### Crystals of space group Cmcm: band gaps

Here are 7 crystals of space group Cmcm with their band gaps. The values come from HSEsol calculations run in VASP. The structures themselves come from an earlier relaxation with PBE, not with the method used here. The mean atomic mass is taken from the formula, not from any of the calculations.

| crystal | mean atomic mass (u) | band gap (eV) |
|---|---|---|
| SrScCuS3 | 49 | 1.86 |
| MgHf2O5 | 58 | 6.29 |
| CuBiSCl2 | 75 | 1.62 |
| SrLuCuS3 | 70 | 2.25 |
| SrCuBiS3 | 76 | 2.23 |
| KZrCuS3 | 48 | 1.48 |
| ZrCuAgS3 | 60 | 1.38 |

The largest band gap here belongs to MgHf2O5, at 6.29 eV. The smallest band gap belongs to ZrCuAgS3, at 1.38 eV. The mean atomic mass and the band gap don't appear to be related in any obvious way here. Whether each of these crystals can actually be made isn't something these calculations reveal, and some of them exist only on paper.